Formation energy and volume per atom in crystals that contain nickel

For 19 crystals that contain nickel, the formation energy and volume per atom given below were obtained from PBE calculations performed in VASP.

| crystal | structure | formation energy (eV/atom) | volume per atom (Å³) |
|---|---|---|---|
| Fe14CoNi | Pm-3m | −0.01 | 11.5 |
| MnCoNiPd | Pmm2 | −0.01 | 12.8 |
| FeCoNiPd | Pmmm | −0.03 | 12.3 |
| Cd4Ni3Sn3 | Im-3m | −0.04 | 19.7 |
| Ca3MgNi14 | R3m | −0.15 | 13.8 |
| Sc6Ga8Tl8Ni7 | Fm-3m | −0.20 | 18.2 |
| MnFeNi2Ge2 | P-3m1 | −0.21 | 12.4 |
| Mn2Fe2Ni7Pt5 | I-42m | −0.22 | 13.0 |
| Al3Ni | R-3m | −0.24 | 14.6 |
| NiSe | NiAs type | −0.24 | 15.5 |
| NbNi2Ge | Pmmn | −0.32 | 13.6 |
| FeNiB2 | Pmn2_1 | −0.33 | 7.9 |
| Nd5Mg2In2Ni2 | Pbam | −0.36 | 25.8 |
| Ni3PdSiGe | Pmma | −0.38 | 12.6 |
| Ni6SiGe2 | P-6 | −0.38 | 11.8 |
| YGa4Ni9 | I4/mcm | −0.40 | 13.2 |
| Tb3Ni3Ge4 | I-43d | −0.60 | 18.7 |
| La2InNiSb4 | P-4m2 | −0.64 | 26.5 |
| NdNiO3 | cubic perovskite | −2.02 | 10.9 |

Within the present data, the formation energy gives no clear indication of the volume per atom. The 3 crystals that contain cobalt have a mean formation energy of −0.02 eV/atom, the others one of −0.42 eV/atom.